# Electron affinity and mean nearest-neighbour distance in a set of films with (100) faces that contain nitrogen

For 9 films with (100) faces that contain nitrogen, I calculated electron affinity and mean nearest-neighbour distance with PBE in GPAW, and the table collects them.

<table>
<tr><th>crystal</th><th>crystal structure</th><th>film</th><th>electron affinity (eV)</th><th>mean nearest-neighbour distance (Å)</th></tr>
<tr><td>Si2GeN4(100)</td><td>P2_1/m</td><td>13.5 Å</td><td>5.8</td><td>1.75</td></tr>
<tr><td>In2AsN(100)</td><td>Pmn2_1</td><td>5.8 Å</td><td>4.5</td><td>2.26</td></tr>
<tr><td>ZnGeN2(100)</td><td>Pna2_1</td><td>11.0 Å</td><td>4.4</td><td>1.88</td></tr>
<tr><td>SiGeN2O(100)</td><td>P2_1</td><td>4.8 Å</td><td>4.3</td><td>1.67</td></tr>
<tr><td>AlB2N3(100)</td><td>Imm2</td><td>4.1 Å</td><td>4.3</td><td>1.55</td></tr>
<tr><td>ScAlN2(100)</td><td>C2/m</td><td>19.7 Å</td><td>3.0</td><td>2.09</td></tr>
<tr><td>MgSiN2(100)</td><td>Pna2_1</td><td>8.0 Å</td><td>2.7</td><td>1.78</td></tr>
<tr><td>HfNF(100)</td><td>Pmn2_1</td><td>8.3 Å</td><td>2.4</td><td>2.03</td></tr>
<tr><td>YScAlN3(100)</td><td>C2/m</td><td>9.6 Å</td><td>2.4</td><td>2.03</td></tr>
</table>

Splitting the table, the 3 crystals that contain germanium average 4.8 eV in electron affinity, and the others 3.2 eV. There's no obvious connection between mean nearest-neighbour distance and electron affinity in these numbers.